**Films with (110) faces: surface energy and ionisation energy**

Calculated with PBEsol in the unnamed plane-wave code, the surface energy and ionisation energy of 8 films with (110) faces are collected in the table below.

| crystal | crystal structure | film | surface energy (J/m²) | ionisation energy (eV) |
|---|---|---|---|---|
| SnPb4Se5(110) | I4/mmm | 9.1 Å | 0.3 | 4.24 |
| K2O(110) | antifluorite | 9.0 Å | 0.3 | 2.47 |
| HfCu2Se3(110) | C2/m | 3.7 Å | 0.5 | 5.43 |
| ZnMoO4(110) | P2/c | 3.6 Å | 0.6 | 7.63 |
| AlGaInSb2P(110) | C222_1 | 17.2 Å | 0.6 | 4.49 |
| TiO2(110) | P4_2/mnm | 9.7 Å | 0.9 | 7.43 |
| GeO2(110) | rutile | 12.5 Å | 1.0 | 7.92 |
| GaN(110) | zinc blende | 8.1 Å | 1.9 | 5.80 |

Taken over the whole table, a higher surface energy is mostly found together with a higher ionisation energy. Compare ZnMoO4(110) and GaN(110). Although the ionisation energy of ZnMoO4(110) is higher (7.63 eV against 5.80 eV), its surface energy (0.6 J/m²) is lower than the 1.9 J/m² of GaN(110).